Calculations with HSE06@PBE in GPAW supplied the electron affinity, band gap and ionisation energy shown for the 12 single layers in this table. The geometries are taken from an earlier relaxation carried out with PBE+D3(BJ).

| crystal | electron affinity (eV) | band gap (eV) | ionisation energy (eV) |
|---|---|---|---|
| H3OF | 1.4 | 9.200 | 10.624 |
| Hg3B2O6 | 2.7 | 5.150 | 7.855 |
| CaHBr | 1.9 | 5.556 | 7.449 |
| ZrSn2S6 | 5.3 | 1.888 | 7.197 |
| Re3S4Cl | 5.0 | 2.209 | 7.195 |
| WMoO4 | 5.0 | 1.944 | 6.910 |
| Ta2Se5 | 5.0 | 1.578 | 6.554 |
| GaIn2Se2S | 4.2 | 2.324 | 6.487 |
| Hf2Se3S | 4.7 | 1.399 | 6.090 |
| In2NCl | 4.3 | 1.819 | 6.084 |
| CaCdH4O4 | 1.5 | 4.442 | 5.899 |
| AuBr | 3.0 | 2.863 | 5.855 |

Sorting the table by band gap shows the electron affinity changing in the opposite direction in most cases, if not in all. Compare ZrSn2S6 with Hf2Se3S. The former has the larger band gap, 1.888 eV against 1.399 eV, but its electron affinity is larger, 5.3 eV against 4.7 eV. A similar exception holds for Re3S4Cl compared with In2NCl: with 2.209 eV against 1.819 eV, Re3S4Cl has the larger band gap, but its electron affinity is larger, at 5.0 eV as opposed to 4.3 eV for In2NCl. Averaged over the 3 crystals that contain hydrogen, the band gap is 6.399 eV, against 2.353 eV for the rest.